# Table of lattice parameter c and Fermi velocity for crystals of space group R-3m that contain carbon

Below are the lattice parameter c and Fermi velocity of 16 crystals of space group R-3m that contain carbon. These were computed, not measured. We used r2SCAN as run in GPAW. We did not calculate the mean atomic mass. We read it off the chemical formula.

| crystal | c (Å) | mean atomic mass (u) | mean Fermi velocity (×10⁵ m/s) |
|---|---|---|---|
| TaVC2 | 14.86 | 63.98 | 5.00 |
| TiMoC2 | 15.14 | 41.96 | 5.42 |
| TiCrC2 | 14.55 | 30.97 | 3.04 |
| HfWC2 | 15.57 | 96.59 | 6.40 |
| Nb2GeC | 19.46 | 67.61 | 5.12 |
| HfTaC2 | 15.80 | 95.87 | 7.89 |
| ZrTaC2 | 15.91 | 74.05 | 7.68 |
| VMoC2 | 14.81 | 42.73 | 5.25 |
| HfMoC2 | 15.60 | 74.62 | 5.26 |
| Zr2CN | 16.11 | 52.12 | 8.46 |
| TiNbC2 | 15.25 | 41.20 | 6.50 |
| HfAlC2 | 15.05 | 57.37 | 4.71 |
| TiTaC2 | 15.22 | 63.21 | 7.13 |
| WMoC2 | 15.09 | 75.95 | 6.42 |
| Ti2CN | 14.88 | 30.44 | 6.18 |
| TiVC2 | 14.71 | 30.71 | 4.25 |

The lattice parameter c ranged from 14.55 Å for TiCrC2 to 19.46 Å for Nb2GeC. A higher Fermi velocity generally went with a larger lattice parameter c. This was a tendency, not a strict rule. Compare TiTaC2 with Nb2GeC. The Fermi velocity of TiTaC2 was 7.13 ×10⁵ m/s, that of Nb2GeC was 5.12 ×10⁵ m/s. The lattice parameter c came to 15.22 Å and 19.46 Å. So the lattice parameter c of TiTaC2 was smaller, against the tendency. We followed one group downward: TiVC2 14.71 Å, TiNbC2 15.25 Å, TiTaC2 15.22 Å. The lattice parameter c changed direction along the way.